Here are the distance to the site's neighbours and substitution energy I calculated for 17 point defects in crystals that contain antimony, using SevenNet-l3i5 as implemented in SevenNet.

| crystal | crystal structure | defect | mean distance to neighbours (Å) | substitution energy (eV) |
|---|---|---|---|---|
| Al3In2SbAs4 | R3m | Si-doped, cell of 30 atoms | 2.51 | 1.622 |
| Al2Ga4SbAs5 | P3m1 | Ge-doped, cell of 36 atoms | 2.48 | 1.060 |
| Al5InSb3As3 | P3m1 | Si-doped, cell of 48 atoms | 2.44 | 0.719 |
| Al2SbP | P-4m2 | Si-doped, cell of 32 atoms | 2.49 | 0.654 |
| Al2Ni12BiSb | Fmm2 | Ga-doped, cell of 32 atoms | 2.58 | 0.507 |
| Cu2Sb | P4/nmm | Fe-doped, cell of 24 atoms | 2.71 | 0.488 |
| AlGa3InSb5 | R3m | Si-doped, cell of 30 atoms | 2.57 | 0.467 |
| Sb | R-3m | Ge-doped, cell of 32 atoms | 3.10 | 0.293 |
| AuSb2 | Pa-3 | Ge-doped, cell of 24 atoms | 2.71 | 0.218 |
| SrCu2Sb2 | Cmme | Si-doped, cell of 30 atoms | 2.38 | 0.172 |
| Ga2In2Sb3As | Cm | Cd-doped, cell of 32 atoms | 2.80 | 0.113 |
| BiSbTe3 | – | Sn-doped, sheet, cell of 20 atoms | 3.13 | 0.076 |
| In2Bi2Sb2Te9 | – | Cd-doped, sheet, cell of 30 atoms | 3.10 | 0.054 |
| Cs3Sb2Br9 | P-3m1 | Sn-doped, cell of 28 atoms | 2.84 | -0.154 |
| Zr2CuSb3 | P-4m2 | As-doped, cell of 24 atoms | 2.79 | -0.301 |
| Ca3SbN | Pm-3m | Se-doped, cell of 35 atoms | 3.45 | -0.660 |
| Hf2AgSb3 | P-4m2 | Y-doped, cell of 24 atoms | 3.15 | -0.914 |

The distance to the site's neighbours ranges from 2.38 Å for Si-doped SrCu2Sb2 up to 3.45 Å for Se-doped Ca3SbN. The distance to the site's neighbours tends to move opposite to the substitution energy, in the sense that crystals whose substitution energy is higher mostly have a smaller distance to the site's neighbours.

Ga-doped Al2Ni12BiSb and Si-doped SrCu2Sb2 go against the trend. With a substitution energy of 0.507 eV, Ga-doped Al2Ni12BiSb lies above Si-doped SrCu2Sb2 at 0.172 eV, while its distance to the site's neighbours is larger, at 2.58 Å against 2.38 Å. Among the crystals that contain aluminium, of which there are 6, the mean distance to the site's neighbours comes to 2.51 Å. The other crystals have a mean of 2.92 Å.